**Point defects in crystals that contain oxygen: change in volume per atom and distance to the site's neighbours**

MACE calculations with MACE-MPA-0 give the change in volume per atom and distance to the site's neighbours of the 9 point defects in crystals that contain oxygen listed here.

```
crystal     crystal structure                                          defect  change in volume (%)  mean distance to neighbours (Å)
Cr2CoO4                spinel                      In-doped, cell of 28 atoms                 2.074                           2.0606
HfSnO4                   Cmmm  25% N, −0.8% biaxial strain in the (010) plane                 1.212                           2.0614
InGaZnO4                  R3m                      Pt-doped, cell of 28 atoms                 1.839                           2.0615
Al5HO8                 P6_3mc                      Zn-doped, cell of 28 atoms                 3.073                           2.0928
Zr3Hf3N4O6                 Cm                                         12.5% C                 0.341                           2.1505
MnAl2O4                spinel                      Au-doped, cell of 28 atoms                 2.302                           2.1790
V2AlO4               I4_1/amd                      Mo-doped, cell of 28 atoms                 1.784                           2.1808
HfSiO4               I4_1/amd                                          25% Na                 4.274                           2.3694
Y3ScO6                     R3                      Ca-doped, cell of 30 atoms                 0.459                           2.3920
```

The change in volume per atom is largest for HfSiO4 with 25% Na, at 4.274 %, and smallest for Zr3Hf3N4O6 with 12.5% C, at 0.341 %. Across the table, the change in volume per atom gives little indication of the distance to the site's neighbours.